Calculated density and volume per atom of crystals of space group R-3m

Below are 19 crystals of space group R-3m. Their density and volume per atom were computed at the PBE level with VASP 6.6.1. Note on the mass column: it comes from the formula alone, not from the calculations.

```
crystal    density (g/cm³)  volume per atom (Å³)  mean atomic mass (u)
TiSn5                 6.79                 26.15                106.90
Ti3H2                 4.44                 10.90                 29.12
LaAlH6                3.68                  9.70                 21.49
SiC                   3.00                 11.09                 20.05
Zn2CdSe3              5.23                 25.40                 80.01
Zn2H3                 4.30                 10.33                 26.76
GaBi2Sb3S             7.61                 27.61                126.43
SmAgTe2               7.04                 30.28                128.36
BeH2                  0.54                 11.36                  3.68
RbP3                  1.95                 38.00                 44.60
WTe3Cl2               6.85                 25.77                106.26
TbW2Si3               8.56                 19.75                101.81
Ge4I                  4.39                 31.57                 83.48
CaLa2Cd3              6.19                 29.30                109.19
ZnSn3N2               6.11                 20.36                 74.92
Sn5As                 5.95                 31.11                111.41
InTe4                 6.50                 31.94                125.04
MgZn2O3               4.79                 11.73                 33.84
NiO                   6.84                  9.06                 37.35
```

Compare any two crystals in the table. In most cases, the one with the higher mean atomic mass also has the higher density. An exception to the trend: Sn5As has a higher mean atomic mass than NiO (111.41 u against 37.35 u), but a lower density (5.95 g/cm³ against 6.84 g/cm³). The atoms of Sn5As are heavier than those of NiO. Even so, Sn5As is less dense. Its atoms take up more room, 31.11 Å³ per atom against 9.06 Å³. Density is mean atomic mass divided by volume per atom, and here the volume wins. Next, compare InTe4 with TbW2Si3. This comparison also goes against the tendency. The mean atomic mass is 125.04 u for InTe4 and 101.81 u for TbW2Si3, so the mean atomic mass of InTe4 is higher. The density is 6.50 g/cm³ for InTe4 and 8.56 g/cm³ for TbW2Si3. Thus the density of InTe4 is lower than that of TbW2Si3. The atoms of InTe4 take up more room, 31.94 Å³ per atom against 19.75 Å³ for TbW2Si3. This is why InTe4 is the less dense crystal. Its heavier atoms are not enough to change that. Density depends only on mass and volume per atom. Consider only the 4 crystals that contain hydrogen. Their mean density comes to 3.24 g/cm³. The remaining crystals give a mean of 5.85 g/cm³.